All entries in the table come from r2SCAN calculations in GPAW and give the electron affinity, band gap, surface energy and ionisation energy of 9 films that contain aluminium.

```
crystal          crystal structure    film  electron affinity (eV)  band gap (eV)  surface energy (J/m²)  ionisation energy (eV)
GaAlAs2(010)                    Cm  10.0 Å                   3.811           1.75                  0.703                   5.562
SrAlSnH(11-20)                P3m1   8.9 Å                   3.451           0.58                  0.806                   4.034
AlInP2(100)                  P-4m2  14.0 Å                   4.249           1.29                  0.850                   5.539
Al2InSb2As(010)                 Cm   6.6 Å                   4.692           0.45                  0.634                   5.142
AlIn2SbAs2(010)               Imm2   8.6 Å                   3.892           1.00                  0.597                   4.896
AlGaSbAs(11-20)                R3m   4.2 Å                   3.624           1.83                  0.532                   5.456
Al2InBi2As(010)                 Cm   6.7 Å                   4.487           0.24                  0.496                   4.732
Al4AsP3(010)                    Cm   9.8 Å                   4.539           1.32                  0.984                   5.863
Al2O3(11-20)                   R3m  10.6 Å                   2.788           4.18                  1.649                   6.966
```

The band gap is usually larger where the ionisation energy is higher. Compared with AlGaSbAs(11-20), Al4AsP3(010) has a higher ionisation energy (5.863 eV versus 5.456 eV) and yet a smaller band gap (1.32 eV versus 1.83 eV). Of all entries, Al2O3(11-20) has the highest ionisation energy, at 6.966 eV, and SrAlSnH(11-20) the lowest ionisation energy, at 4.034 eV.